Each row is one of 7 films with (11-20) faces, and the columns give its minimum direct gap and electron affinity as calculated with revPBE+D3(BJ) using SIESTA. All structures had first been relaxed with a separate method, PBEsol.

\begin{tabular}{lrrrr}
\hline
crystal & crystal structure & film & minimum direct gap (eV) & electron affinity (eV) \\
\hline
Li2Ag2BrCl3(11-20) & R3m & 5.7 Å & 2.9 & 2.51 \\
MgZn3CdS5(11-20) & R3m & 3.9 Å & 3.2 & 2.89 \\
AlB2N3(11-20) & P3m1 & 8.2 Å & 2.4 & 2.87 \\
Al3In2As2P3(11-20) & R3m & 4.0 Å & 2.2 & 3.43 \\
GaAlSb2(11-20) & R3m & 8.7 Å & 1.1 & 3.76 \\
MgGeN2(11-20) & P3m1 & 9.6 Å & 0.9 & 3.53 \\
LaGaO3(11-20) & R-3c & 8.3 Å & 2.9 & 3.05 \\
\hline
\end{tabular}

In most cases a crystal with a larger minimum direct gap than another has a smaller electron affinity. An exception is MgZn3CdS5(11-20): its minimum direct gap is larger than that of Li2Ag2BrCl3(11-20) (3.2 eV against 2.9 eV), yet its electron affinity is larger (2.89 eV against 2.51 eV). Start with the extremes: the minimum direct gap is largest for MgZn3CdS5(11-20), at 3.2 eV, and smallest for MgGeN2(11-20), at 0.9 eV.